**Results for crystals that contain calcium: mean nearest-neighbour distance and density**

This table holds calculated mean nearest-neighbour distance and density for 17 crystals that contain calcium. The calculations used MACE-MPA-0 and were run in MACE 0.3.16. I did not calculate the mean atomic mass. It comes directly from the chemical formula.

```
crystal      structure  mean atomic mass (u)  mean nearest-neighbour distance (Å)  density (g/cm³)
SrCaSn            Pnma                 82.14                                3.286              3.9
Ca2PtRhO6         C2/m                 47.41                                2.095              6.8
CaCl2         fluorite                 36.99                                2.923              2.4
CaS           P6_3/mmc                 36.07                                2.789              2.1
Ca2NbSnO6         I4/m                 38.78                                2.138              4.9
SrCaHfSnO6        Pmmm                 52.09                                2.216              6.3
CaMnBiAs        I4/mmm                 94.73                                2.872              6.3
CaGa2         P6_3/mmc                 59.84                                2.784              4.7
CaHf2PbO6         Pmm2                 70.03                                2.125              8.1
CaSc2ZrO6          R32                 31.72                                2.051              4.2
CaGeO3            Pnma                 32.14                                2.009              5.0
CaPd         CsCl type                 73.25                                3.054              5.5
BaSr2Ca3Hg4         Pm                123.52                                3.319              5.9
Ca2SnSb           Amm2                 80.16                                3.130              4.4
Ca2ZnCdO4         Pmm2                 40.24                                2.293              5.2
SrCaCo2O4       I4/mmm                 38.70                                2.133              4.9
CaWS4           I4_1/a                 58.69                                2.341              4.0
```

Of the crystals in the table, BaSr2Ca3Hg4 has the largest mean nearest-neighbour distance, at 3.319 Å, and CaGeO3 has the smallest mean nearest-neighbour distance, at 2.009 Å. Crystals with a larger mean nearest-neighbour distance mostly have a higher mean atomic mass as well.

The tendency does not hold for CaCl2 and CaHf2PbO6. With 2.923 Å against 2.125 Å, CaCl2 has the larger mean nearest-neighbour distance, but its mean atomic mass, 36.99 u, is lower than that of CaHf2PbO6, 70.03 u. Although CaCl2 and CaMnBiAs match closely in mean nearest-neighbour distance (2.923 Å against 2.872 Å), their mean atomic mass is clearly different (36.99 u against 94.73 u).